**C/a ratio, volume per atom and band gap for a set of crystals of three elements**

For this exercise we computed the c/a ratio, volume per atom and band gap of 12 crystals of three elements with r2SCAN, using the unnamed code, and collected the results in the following table.

| crystal | c/a | volume per atom (Å³) | band gap (eV) |
|---|---|---|---|
| CoPdO2 (R-3m) | 6.28 | 10.2 | 0.00 |
| TlRhO2 (R-3m) | 6.00 | 13.8 | 0.00 |
| LuAgTe2 (R-3m) | 4.88 | 28.4 | 1.09 |
| V2AlC (P6_3/mmc) | 4.55 | 11.8 | 0.00 |
| LiNbO3 (R3c) | 2.70 | 10.6 | 4.01 |
| LiTaO3 (R3c) | 2.69 | 10.5 | 4.36 |
| BiVO4 (I4_1/a) | 2.27 | 12.7 | 2.48 |
| CsLiBr2 (P4/nmm) | 1.92 | 33.4 | 4.97 |
| CsGeI3 (R3m) | 1.28 | 44.7 | 1.16 |
| PbTiO3 (P4mm) | 1.17 | 13.2 | 2.15 |
| RbBiF6 (R-3) | 1.01 | 16.7 | 3.87 |
| ZrSiO4 (I4_1/amd) | 0.90 | 10.9 | 5.25 |

On the whole, the band gap falls as the c/a ratio rises: where the c/a ratio is larger, the band gap is usually smaller. Not every pair follows the trend. Compare LiNbO3 and CsGeI3: the c/a ratio is 2.70 for LiNbO3 and 1.28 for CsGeI3, while the band gap is 4.01 eV and 1.16 eV, so here the band gap is larger for the crystal whose c/a ratio is larger. Likewise, the band gap of LiTaO3, 4.36 eV, is larger than that of PbTiO3, 2.15 eV, even though the c/a ratio of LiTaO3 is larger (2.69 versus 1.17). As for the c/a ratio, the two ends of the range are marked by CoPdO2 with 6.28 and by ZrSiO4 with 0.90.